# Effective electron mass and band gap for a set of crystals of four elements

We calculated the effective electron mass and band gap of 10 crystals of four elements with LAK, using VASP. The results are collected in the table. All structures come from a preceding relaxation carried out with PBEsol. One column, the mean atomic mass, comes from the formula rather than from the calculations.

| crystal | structure | mean atomic mass (u) | electron mass (mₑ) | band gap (eV) |
|---|---|---|---|---|
| Cd4Hg3Te6Se | Cm | 135 | 0.047 | 0.47 |
| ScPb2BiO6 | P4/mmm | 76 | 0.323 | 0.56 |
| ZrSnPb2O6 | Cm | 72 | 0.354 | 3.25 |
| BaZrPb2O7 | Imma | 69 | 0.300 | 1.01 |
| BaLi4Se2I2 | P4/mmm | 64 | 0.554 | 1.78 |
| CsRbHfF6 | P3m1 | 57 | 0.578 | 8.07 |
| Si3GePb2C6 | P31m | 54 | 0.446 | 1.76 |
| AlGa3Ag4O8 | R-3m | 50 | 0.399 | 1.56 |
| CaHfMoO6 | P312 | 46 | 1.837 | 3.07 |
| Ca3AsPO8 | R3m | 27 | 0.501 | 5.42 |

The effective electron mass ranges from 0.047 mₑ for Cd4Hg3Te6Se to 1.837 mₑ for CaHfMoO6. In most cases, the crystals with a larger band gap are also those with a larger effective electron mass. The tendency does not hold for ZrSnPb2O6 and BaLi4Se2I2. With 3.25 eV against 1.78 eV, ZrSnPb2O6 has the larger band gap, but with 0.354 mₑ against 0.554 mₑ, its effective electron mass is smaller.

Keep in mind that such calculations cannot tell us whether every one of these crystals can actually be made. Some are known only on paper.